For 15 crystals that contain lead, the formation energy, mean nearest-neighbour distance and band gap given below were obtained from LDA calculations performed in CP2K. Mean atomic masses were determined from the formulas and are not computed results.

```
crystal       structure  mean atomic mass (u)  formation energy (eV/atom)  mean nearest-neighbour distance (Å)  band gap (eV)
Si3PbC4            P3m1                 42.44                      0.3387                               1.8932           0.79
PbAs2O6           P-31m                 50.34                     -1.4371                               1.9166           2.08
ZrTiSnPb3O9          Pm                 68.23                     -2.2925                               2.0313           2.56
Sc2SnPbO6           R-3                 51.18                     -2.6293                               2.0677           3.14
Y2SnPbO6            R-3                 59.97                     -2.6476                               2.1284           3.06
GePbS3               Cm                 75.20                     -0.3249                               2.3784           0.00
Si5Sn2Pb          P-42m                 73.13                      0.1952                               2.4512           0.18
Y6GaPbC2         P4/mmm                 83.44                     -0.6176                               2.5808           0.00
Pb4TeSeS2          P3m1                137.44                     -0.3153                               2.7971           0.69
TiPbTe3             R3m                127.57                     -0.4935                               2.8210           0.00
Pb3SeS2           P-3m1                127.45                     -0.5798                               2.9244           0.00
Sn2Pb2TeSe2S       Pmmm                121.18                     -0.4149                               2.9462           0.00
SnPb4Se5           R-3m                134.24                     -0.4905                               2.9841           0.00
CuPbBi2          P4/mmm                172.18                      0.2003                               3.0395           0.00
Ge2Pb3Te5          R-3m                140.49                     -0.2329                               3.0479           0.43
```

The data show a tendency for the mean nearest-neighbour distance to be smaller in crystals whose band gap is larger. Ge2Pb3Te5 and GePbS3 run counter to this trend. The band gap is 0.43 eV for Ge2Pb3Te5 and 0.00 eV for GePbS3, whereas the mean nearest-neighbour distance is 3.0479 Å and 2.3784 Å, so that the mean nearest-neighbour distance of Ge2Pb3Te5 is larger despite its larger band gap. Sc2SnPbO6 and Si3PbC4 do not follow the tendency either. The band gap of Sc2SnPbO6 (3.14 eV) is larger than that of Si3PbC4 (0.79 eV), and the mean nearest-neighbour distance of Sc2SnPbO6 (2.0677 Å) is nevertheless larger than that of Si3PbC4 (1.8932 Å). A mean band gap of 2.71 eV is found for the 4 crystals that contain oxygen, against 0.19 eV for the rest.